### Computed band gaps for crystals of space group I4mm

The table lists the band gaps of 10 crystals of space group I4mm, calculated with vdW-DF-cx in SIESTA. Structural relaxation had been carried out separately, with PBEsol. Unlike the other columns, the mean atomic mass is fixed by the formula alone.

| crystal | band gap (eV) | mean atomic mass (u) |
|---|---|---|
| KNaNiF4 | 0.44 | 28.11 |
| RbNaNiF4 | 0.54 | 34.73 |
| NaNiAgF4 | 0.42 | 37.94 |
| ZrWO5 | 1.27 | 50.72 |
| NaTlNiF4 | 0.57 | 51.72 |
| Fe2NiRu2 | 0.00 | 74.50 |
| LaAl3Au | 0.00 | 83.37 |
| TaVSe5 | 0.00 | 89.54 |
| Sr4BiSb | 0.00 | 113.54 |
| LuVHg | 0.00 | 142.17 |

The band gap and the mean atomic mass tend to move in opposite directions across the table. An exception is ZrWO5: its band gap is larger than that of KNaNiF4 (1.27 eV against 0.44 eV), yet its mean atomic mass is higher (50.72 u against 28.11 u).